### Minimum direct gap and volume per atom of crystals of space group Cmc2_1

For 9 crystals of space group Cmc2_1, we calculated the minimum direct gap and volume per atom with r2SCAN, running VASP 6.6.1. Here is what came out. We did not calculate the mean atomic mass. It is simply worked out from the formula.

```
crystal    mean atomic mass (u)  minimum direct gap (eV)  volume per atom (Å³)
Cd3TeS2                    88.2                      1.4                28.376
Hf3N2O3                    76.4                      3.8                13.842
ScTaO4                     48.3                      4.1                12.701
AuSi2N3                    49.2                      2.1                11.111
Pb3IF5                     93.7                      3.9                20.284
La2TiGeO7                  46.4                      3.1                12.405
Cs2Te3                    129.7                      0.9                47.059
Mg2PN3                     20.3                      5.1                10.718
Zn3SO2                     43.4                      1.8                14.017
```

On the whole, the volume per atom goes down as the minimum direct gap goes up, although some crystals may not fit the trend. Pb3IF5 and AuSi2N3 go against this. The minimum direct gap of Pb3IF5 is larger (3.9 eV versus 2.1 eV), but its volume per atom, 20.284 Å³, is larger than the 11.111 Å³ of AuSi2N3.